Here we look at 20 crystals of two elements. Their volume per atom, maximum zone-centre phonon frequency without LO shift and density were calculated in LAMMPS with Tersoff, and the table below shows the results.

```
crystal    structure  volume per atom (Å³)  max. phonon at Γ, no LO shift (cm⁻¹)  density (g/cm³)
GaN         wurtzite                 11.38                                 787.8             6.11
GaN      zinc blende                 11.38                                 787.5             6.11
ZnO      zinc blende                 11.79                                 660.6             5.73
Si9C            Imm2                 17.62                                 820.5             2.49
Si9C             R3m                 18.01                                1116.6             2.44
Si11Ge          Pmm2                 20.23                                 533.1             2.61
Si9Ge            R3m                 20.27                                 530.2             2.67
Si7Ge             Pm                 20.33                                 529.9             2.75
Si5Ge           Imm2                 20.44                                 530.9             2.89
Si3Ge         P2_1/m                 20.64                                 527.8             3.16
Si3Ge          P-4m2                 20.64                                 518.0             3.16
Si7Ge3          Imm2                 20.77                                 524.7             3.31
GaAs            Pa-3                 20.87                                 317.1             5.76
Si5Ge3         P-43m                 20.95                                 497.0             3.55
SiGe           P-6m2                 21.28                                 507.4             3.93
SiGe        P6_3/mmc                 21.28                                 502.2             3.93
SiGe3         P2_1/m                 21.93                                 493.5             4.66
SiGe3         P6_3mc                 21.94                                 427.1             4.66
SiGe5          I-4m2                 22.16                                 433.2             4.89
SiGe7          P-43m                 22.28                                 411.3             5.00
```

As a rule, though not without exceptions, the crystals whose volume per atom is larger are those whose maximum zone-centre phonon frequency without LO shift is lower. Not every pair follows the trend. Compare SiGe3 (P2_1/m) and GaAs: the volume per atom is 21.93 Å³ for SiGe3 (P2_1/m) and 20.87 Å³ for GaAs, while the maximum zone-centre phonon frequency without LO shift is 493.5 cm⁻¹ and 317.1 cm⁻¹, so here the maximum zone-centre phonon frequency without LO shift is higher for the crystal whose volume per atom is larger.